Young's modulus, band gap and transverse speed of sound of crystals that contain zinc

The table below holds the Young's modulus, band gap and transverse speed of sound for 12 crystals that contain zinc. All values are computed with PBEsol in GPAW 26.7.0.

| crystal | Young's modulus (GPa) | band gap (eV) | transverse speed of sound (km/s) |
|---|---|---|---|
| Li2Zn2SbP (P-4m2) | 94.95 | 0.25 | 2.91 |
| Zn2CdSeS2 (I-4m2) | 69.21 | 1.26 | 2.31 |
| ZnFe3C (Pm-3m) | 302.80 | 0.00 | 3.88 |
| Zn3CdSe4 (P3m1) | 62.51 | 0.82 | 2.08 |
| LaZnHg2 (Heusler) | 25.22 | 0.00 | 0.90 |
| MgZn2BeTe4 (P3m1) | 54.42 | 1.67 | 2.02 |
| ZnWSe4 (P2/c) | 46.60 | 0.00 | 1.54 |
| ZnCd2Te2Se (P3m1) | 41.98 | 0.34 | 1.64 |
| ZnRu2Si (P4/mmm) | 285.35 | 0.00 | 3.39 |
| ZrZn2Ga (P4/mmm) | 184.50 | 0.00 | 3.14 |
| ZnGeAsP (I2_12_12_1) | 112.98 | 0.77 | 3.06 |
| ZnSiO3 (R3c) | 362.81 | 3.69 | 5.11 |

Of all the crystals here, ZnSiO3 has the highest transverse speed of sound (5.11 km/s) and LaZnHg2 the lowest transverse speed of sound (0.90 km/s). Crystals with a higher Young's modulus mostly have a higher transverse speed of sound as well. Against this tendency, the transverse speed of sound of ZnWSe4 (1.54 km/s) is lower than that of ZnCd2Te2Se (1.64 km/s), although ZnWSe4 has a higher Young's modulus (46.60 GPa against 41.98 GPa). I split the table into the 4 crystals that contain selenium and the others. The mean transverse speed of sound is 1.89 km/s for the first group and 3.05 km/s for the second.